# Results for crystals of space group Cm: minimum optical phonon frequency, volume per atom and longitudinal speed of sound

Here we look at 12 crystals of space group Cm. For each one the table gives minimum optical phonon frequency, volume per atom and longitudinal speed of sound, calculated with MACE-MPA-0+D3(BJ) using MACE 0.3.16.

\begin{tabular}{lrrr}
\hline
crystal & min. optical phonon at Γ (cm⁻¹) & volume per atom (Å³) & longitudinal speed of sound (km/s) \\
\hline
LuAl2InO6 & 66.90 & 12.09 & 6.3 \\
MgBeCd2Te4 & 24.22 & 30.98 & 3.5 \\
Al6SbAs2P3 & 61.42 & 22.13 & 6.6 \\
Zn2Al3GaO8 & 105.92 & 10.11 & 7.7 \\
AlGa2InS6 & 61.75 & 20.07 & 5.4 \\
GdGa3O6 & 52.25 & 12.30 & 5.4 \\
Al4Ga4PN7 & 91.89 & 11.95 & 7.5 \\
Al8AsP7 & 94.52 & 20.42 & 7.8 \\
Y2Al3GaN6 & 86.20 & 12.81 & 7.1 \\
Ag2HgSiTe3Se & 17.95 & 29.59 & 2.9 \\
TaNbAl2O8 & 101.93 & 12.06 & 7.2 \\
AlGa3In2N6 & 86.57 & 12.48 & 6.6 \\
\hline
\end{tabular}

The volume per atom is largest for MgBeCd2Te4 (30.98 Å³) and smallest for Zn2Al3GaO8 (10.11 Å³). For most crystals here, the minimum optical phonon frequency and the volume per atom change in opposite directions. A higher minimum optical phonon frequency usually comes with a smaller volume per atom.

Al8AsP7 and LuAl2InO6 go against this tendency. Al8AsP7 has the higher minimum optical phonon frequency of the two (94.52 cm⁻¹ and 66.90 cm⁻¹), but its volume per atom of 20.42 Å³ is larger than that of LuAl2InO6, which is 12.09 Å³. Likewise, compare AlGa2InS6 with GdGa3O6. The minimum optical phonon frequency is higher for AlGa2InS6, at 61.75 cm⁻¹ rather than 52.25 cm⁻¹. The volume per atom does not follow this order. It is larger for AlGa2InS6, 20.07 Å³ against 12.30 Å³. It helps to look at a subset. Among the crystals, 9 contain aluminium. Their mean volume per atom is 14.90 Å³, against 24.29 Å³ for the remaining ones.